## Formation energy and volume per atom of crystals of space group I4mm: calculated values

Calculations with PBEsol in VASP gave the formation energy and volume per atom shown below for 10 crystals of space group I4mm.

```
crystal      formation energy (eV/atom)  volume per atom (Å³)
Zn5TeSe2S2                       -0.407                19.528
AlCuPtRu2                        -0.108                13.254
BaSrRuO4                         -2.164                14.161
SrPt2BiP                         -0.606                21.641
LaYCuS4                          -1.538                19.703
RbKMnF4                          -2.585                16.917
Li4Zr3Ti                          0.111                20.241
NiRhRu                            0.077                12.500
AlFe3Co2Ni2                      -0.137                11.110
CdRhGe3                          -0.095                18.180
```

In this table, the formation energy and the volume per atom show no clear relation. Li4Zr3Ti has the highest formation energy in the table, 0.111 eV/atom, and RbKMnF4 the lowest, -2.585 eV/atom.